Survey of ionisation energy, band gap, mean nearest-neighbour distance and surface energy in films that contain hafnium

This table brings together the ionisation energy, band gap, mean nearest-neighbour distance and surface energy of 8 films that contain hafnium. The numbers come from calculations with PBEsol in the unnamed plane-wave code.

```
crystal	crystal structure	film	ionisation energy (eV)	band gap (eV)	mean nearest-neighbour distance (Å)	surface energy (J/m²)
HfTiO4(100)	C2/m	6.0 Å	7.7	3.75	1.889	0.6
HfO2(101)	P4_2/nmc	8.8 Å	6.8	4.21	2.065	1.2
MgHfIn2O6(11-20)	P-3m1	3.5 Å	6.2	2.12	2.026	0.6
KLaHf2O6(100)	I-42m	11.4 Å	6.0	3.79	2.120	1.2
ZrHfO4(001)	P-42_1m	12.9 Å	5.8	3.63	1.996	1.8
Sr2HfSiO6(110)	Fm-3m	8.2 Å	5.2	1.30	1.950	2.4
Ba2HfSe4(100)	I4/mmm	12.8 Å	4.5	0.70	2.752	0.4
BaHfAs2(11-20)	R-3m	4.0 Å	3.9	0.94	2.742	0.6
```

The band gap spans from 0.70 eV for Ba2HfSe4(100) up to 4.21 eV for HfO2(101). As a rule, though not without exceptions, a crystal with a higher ionisation energy in this table also has a larger band gap. An exception to this trend shows up with HfTiO4(100) and HfO2(101). Although HfTiO4(100) has the higher ionisation energy of the two (7.7 eV against 6.8 eV), its band gap is smaller, at 3.75 eV against 4.21 eV.